We calculate the mean nearest-neighbour distance and Fermi velocity of 12 crystals that contain palladium with SCAN, using VASP, and collect the results in the table below.

```
crystal	structure	mean nearest-neighbour distance (Å)	mean Fermi velocity (×10⁵ m/s)
Pd3Sn	Fm-3m	2.74	8.862
PdPtSi	half-Heusler	2.44	6.703
HfPd	CsCl type	2.84	5.992
NiAuPdSn	P3m1	2.51	4.988
YPd3	Cu3Au type	2.89	4.635
PdIr2	I4/mmm	2.63	4.448
Co2Pd	CdI2 type	2.47	3.895
TiPd	CsCl type	2.72	3.848
FePd3	Cu3Au type	2.72	3.768
ZrPd3	Cu3Au type	2.82	2.744
PdSe	P4_2/mmc	2.44	2.599
VPd3	Cu3Au type	2.73	2.456
```

The Fermi velocity and the mean nearest-neighbour distance show no clear relation in this table.